# Calculated density of states near the Fermi level, change in volume per atom and distance to the site's neighbours of point defects in crystals that contain aluminium

This table holds calculated values for 16 point defects in crystals that contain aluminium. It gives their density of states near the Fermi level, change in volume per atom and distance to the site's neighbours. r2SCAN in the unnamed code was used.

| crystal | crystal structure | defect | DOS within 0.4 eV of the Fermi level (states/eV per atom) | change in volume (%) | mean distance to neighbours (Å) |
|---|---|---|---|---|---|
| TiAl | P4/mmm | 25% Zr | 0.78 | 5.271 | 2.8808 |
| AlCu | WC type | Pb-doped, cell of 36 atoms | 0.31 | 4.927 | 2.8626 |
| AlIr | CsCl type | 6.25% Pb | 0.49 | 2.873 | 2.6962 |
| Nb2AlC | P6_3/mmc | 25% Cd | 0.40 | 2.510 | 3.0997 |
| AlAs | NiAs type | Sn-doped, cell of 36 atoms | 0.15 | 1.881 | 2.7375 |
| Ti3AlC | Pm-3m | B-doped, cell of 35 atoms | 0.60 | 0.880 | 2.1235 |
| AlP | NiAs type | 4.17% Si | 0.18 | 0.591 | 2.5678 |
| Ta4AlC3 | P6_3/mmc | 12.5% Hg | 0.26 | 0.557 | 3.0272 |
| Sr2AlGa3Au4 | C222 | Ag-doped, cell of 30 atoms | 0.41 | 0.158 | 2.6524 |
| AlCo | CsCl type | Ge-doped, cell of 32 atoms | 0.53 | 0.121 | 2.4247 |
| TiAl6W | P4/mmm | Mo-doped, cell of 32 atoms | 0.28 | 0.013 | 2.7869 |
| ThAlRh | P-62m | 11.1% Zn | 0.63 | −0.221 | 2.8096 |
| AlPt2 | Pnma | 12.5% Pd | 0.34 | −0.261 | 2.7950 |
| Hf4AlN3 | P6_3/mmc | 16.7% Si | 0.25 | −0.594 | 3.0233 |
| Al | I4/mmm | V-doped, cell of 36 atoms | 0.40 | −0.813 | 2.7673 |
| TaAlCo2 | Heusler | V-doped, cell of 32 atoms | 0.23 | −1.179 | 2.5131 |

The distance to the site's neighbours ranges from 2.1235 Å for B-doped Ti3AlC to 3.0997 Å for Nb2AlC with 25% Cd. The distance to the site's neighbours and the change in volume per atom show no clear relation in this table. The distance to the site's neighbours of Sn-doped AlAs is 2.7375 Å, that of V-doped Al is 2.7673 Å. These are almost equal. The change in volume per atom, however, is 1.881 % for Sn-doped AlAs and −0.813 % for V-doped Al.